Results for crystals that contain nickel, net spin moment per atom, density of states near the Fermi level and degree of spin polarisation near the Fermi level

Here are net spin moment per atom, density of states near the Fermi level and degree of spin polarisation near the Fermi level for 10 crystals that contain nickel. Every value was calculated with LDA, using Quantum ESPRESSO. For the structures themselves, a prior relaxation with r2SCAN was used.

```
crystal     structure  net moment per atom (μB)  DOS within 0.2 eV of the Fermi level (states/eV per atom)  degree of spin polarisation (%)
Al3CoNiPt        Amm2                     0.022                                                        0.6                             4.40
NiAgO2           R-3m                     0.119                                                        0.7                            37.62
NiAuO2           R-3m                     0.150                                                        0.6                            41.77
Sr2NiReO6        I4/m                     0.173                                                        0.7                             0.24
Ni7Sb           Fm-3m                     0.209                                                        1.4                            49.02
La2CrNiO6       Fm-3m                     0.400                                                        0.7                            99.45
Ni3Pt      Cu3Au type                     0.571                                                        1.7                            61.26
CoNiPdPt         P2/m                     0.817                                                        1.4                            71.94
FeNiPdPt         P2/m                     1.084                                                        1.0                            63.15
Co2Ni              Cm                     1.321                                                        1.0                            68.80
```

Of all entries, Co2Ni shows the largest net spin moment per atom, 1.321 μB, and Al3CoNiPt the smallest, 0.022 μB. Crystals with a higher degree of spin polarisation near the Fermi level mostly have a larger net spin moment per atom as well, though not in every case. La2CrNiO6 goes against this: its degree of spin polarisation near the Fermi level is higher than that of FeNiPdPt (99.45 % against 63.15 %), yet its net spin moment per atom is smaller, 0.400 μB against 1.084 μB. Mean net spin moment per atom: 0.210 μB for the 4 crystals that contain oxygen, 0.671 μB for all the others.